# Computed density of states near the Fermi level and net spin moment per atom for a set of films with (001) faces

Here we look at 14 films with (001) faces. For each of them the table gives the density of states near the Fermi level and net spin moment per atom, calculated with r2SCAN+rVV10 in VASP 6.6.1. These calculations start from structures that had been relaxed with PBEsol, not with the method used for the values themselves.

```
crystal         crystal structure                     film  DOS within 0.2 eV of the Fermi level (states/eV per atom)  net moment per atom (μB)
FeRu(001)                   Fd-3m                    5.5 Å                                                      1.172                     1.704
MnFe2Co2(001)                Immm                   12.3 Å                                                      0.774                     2.422
Fe3Ni2(001)                     –  13 Å, Ni at the surface                                                      0.748                     1.963
Fe3CoNi(001)                    –  13 Å, Co at the surface                                                      0.705                     2.150
Fe3RuSi4(001)                   –   9 Å, Ru at the surface                                                      0.624                     0.460
Fe3NiPd(001)                    –  13 Å, Pd at the surface                                                      0.609                     1.913
Fe3NiPt(001)                    –  13 Å, Pt at the surface                                                      0.602                     1.955
Fe4Co(001)                 I4/mmm                   21.1 Å                                                      0.584                     2.537
MnSi(001)                   P2_13                    8.9 Å                                                      0.564                     1.047
VPt4Si2Ge(001)                  –    7 Å, V at the surface                                                      0.473                     0.280
Cr5Se4O6(001)                   –   7 Å, Se at the surface                                                      0.411                     0.752
LaMnSi2(001)                 Cmcm                    6.0 Å                                                      0.353                     0.663
Cr5S4O6(001)                    –    7 Å, S at the surface                                                      0.285                     0.667
GdP(001)                rock salt                   14.1 Å                                                      0.065                     3.499
```

In this table the density of states near the Fermi level and the net spin moment per atom show no clear relation to each other. The mean net spin moment per atom is 0.613 μB for the 4 crystals that contain silicon, and 1.956 μB for those that do not. Among the crystals in the table, GdP(001) has the largest net spin moment per atom (3.499 μB), and VPt4Si2Ge(001) has the smallest net spin moment per atom (0.280 μB).